We consider 9 crystals of space group C2/m. Their densities of states near the Fermi level, given in the table, are results of LDA calculations carried out in SIESTA. The structures on which these results rest had been relaxed with r2SCAN+rVV10 beforehand. Unlike the other columns, the mean atomic mass is not calculated but obtained from the formula of each crystal.

```json
[
  {"crystal": "In4Te3S3", "DOS within 0.2 eV of the Fermi level (states/eV per atom)": 0.16, "mean atomic mass (u)": 93.8},
  {"crystal": "TaMo2S6", "DOS within 0.2 eV of the Fermi level (states/eV per atom)": 0.23, "mean atomic mass (u)": 62.8},
  {"crystal": "RuSe4", "DOS within 0.2 eV of the Fermi level (states/eV per atom)": 0.33, "mean atomic mass (u)": 83.4},
  {"crystal": "Zr2TaS6", "DOS within 0.2 eV of the Fermi level (states/eV per atom)": 0.35, "mean atomic mass (u)": 61.8},
  {"crystal": "Ti2TaS6", "DOS within 0.2 eV of the Fermi level (states/eV per atom)": 0.40, "mean atomic mass (u)": 52.1},
  {"crystal": "PtWSe2S2", "DOS within 0.2 eV of the Fermi level (states/eV per atom)": 0.44, "mean atomic mass (u)": 100.2},
  {"crystal": "PtMoS4", "DOS within 0.2 eV of the Fermi level (states/eV per atom)": 0.51, "mean atomic mass (u)": 69.9},
  {"crystal": "CoPS3", "DOS within 0.2 eV of the Fermi level (states/eV per atom)": 0.55, "mean atomic mass (u)": 37.2},
  {"crystal": "TaPt2S6", "DOS within 0.2 eV of the Fermi level (states/eV per atom)": 0.55, "mean atomic mass (u)": 84.8}
]
```

For RuSe4 and TaPt2S6, the mean atomic masses are nearly equal (83.4 u, 84.8 u), whereas the densities of states near the Fermi level, 0.33 states/eV per atom and 0.55 states/eV per atom, differ markedly. No consistent connection between the mean atomic mass and the density of states near the Fermi level can be discerned in these data. If we separate the 3 crystals that contain platinum from the rest, we find a mean density of states near the Fermi level of 0.50 states/eV per atom for them and of 0.34 states/eV per atom for the others.